## Bulk modulus, volume per atom, Young's modulus and transverse speed of sound in a set of crystals that contain niobium

The following table holds calculated values. It gives the bulk modulus, volume per atom, Young's modulus and transverse speed of sound for 15 crystals that contain niobium. The calculations used PET-OMat-S in UPET 0.3.1.

```
crystal        structure  bulk modulus (GPa)  volume per atom (Å³)  Young's modulus (GPa)  transverse speed of sound (km/s)
NbFeBi      half-Heusler              163.60                 18.84                    175                              2.51
Hf2TiNbSi4          Pmmm              132.42                 16.56                    125                              2.47
Nb5VCoRh            Pmm2              193.45                 16.32                    228                              3.19
Nb2CuRu           P4/mmm              189.04                 15.69                    153                              2.45
Ta2NbCrP4           Pmm2              184.74                 15.19                    266                              3.50
NbFeP       half-Heusler              193.79                 14.43                    258                              3.82
Nb4Cr2C3           P-3m1              203.47                 12.91                    217                              3.35
K2NbVO6           P4/mmm              165.67                 12.46                    277                              5.17
HfTaNbVO8           Cmm2              195.83                 12.22                    222                              3.44
TaNbC2              Pmm2              269.80                 11.68                    275                              3.12
HfNb2N3             P2/m              266.87                 11.27                    258                              3.11
Ta8NbWC10           P2/m              323.40                 11.17                    441                              3.55
HfNb3N4             C2/m              302.70                 11.11                    407                              4.08
Li2NbSbO6            R-3              140.19                 10.90                    226                              4.31
NbW2CN2            P-6m2              345.45                 10.68                    550                              4.14
```

- The highest bulk modulus belongs to NbW2CN2. The lowest bulk modulus belongs to Hf2TiNbSi4.
- Crystals with a higher bulk modulus mostly have a higher Young's modulus as well.
- Compare Nb4Cr2C3 with K2NbVO6. The bulk modulus is higher for Nb4Cr2C3 (203.47 GPa against 165.67 GPa). The Young's modulus is lower for Nb4Cr2C3 (217 GPa against 277 GPa). This runs against the tendency.
- The 3 crystals that contain nitrogen have a mean bulk modulus of 305.01 GPa. The remaining crystals have a mean of 196.28 GPa.